Calculated volume per atom and density of crystals of space group P6_3/mcm

Using CP2K at the PBE level, we calculated the volume per atom and density of 18 crystals of space group P6_3/mcm. The results are tabulated below. The mean atomic mass in the table is not a calculated result but follows directly from the chemical formula.

```
crystal   mean atomic mass (u)  volume per atom (Å³)  density (g/cm³)
Nb5N6                    49.87                11.311              7.3
Nb5C6                    48.78                12.130              6.7
Ti3W2Si3                 74.44                15.257              8.1
Ti3V2Ge3                 57.92                15.291              6.3
Nb3W2Si3                 91.33                15.661              9.7
Nb5Si3                   68.60                16.365              7.0
Hf3W2Si3                123.43                16.658             12.3
Nb5P6                    59.12                17.120              5.7
Zr3W2Si3                 90.70                17.145              8.8
Rb2CO3                   38.49                18.298              3.5
Zr5Ge3                   84.25                20.172              6.9
Hf5CoSn3                145.28                20.855             11.6
Hf5CuSn3                145.79                20.945             11.6
Hf5GaSn3                146.48                21.253             11.4
La5Sb3                  132.48                33.583              6.6
La5Sn3                  131.33                35.149              6.2
La5Bi3                  165.19                35.191              7.8
La5Pb3                  164.52                35.990              7.6
```

Sorting the table by mean atomic mass shows the volume per atom generally increasing as well, with some exceptions. For Ti3W2Si3 and Rb2CO3 the pattern is reversed: Ti3W2Si3 has the higher mean atomic mass (74.44 u vs 38.49 u) but the smaller volume per atom (15.257 Å³ vs 18.298 Å³). Another such case is Nb3W2Si3. Its mean atomic mass is higher than that of Nb5P6 (91.33 u and 59.12 u respectively), yet its volume per atom is smaller (15.661 Å³ as opposed to 17.120 Å³). In the series Ti3W2Si3 15.257 Å³, Zr3W2Si3 17.145 Å³, Hf3W2Si3 16.658 Å³, where only one element changes down a group, the volume per atom does not change in a single direction. The largest volume per atom in the table belongs to La5Pb3, at 35.990 Å³, and the smallest to Nb5N6, at 11.311 Å³. The mean volume per atom is 34.978 Å³ among the 4 crystals that contain lanthanum and 17.033 Å³ among the rest.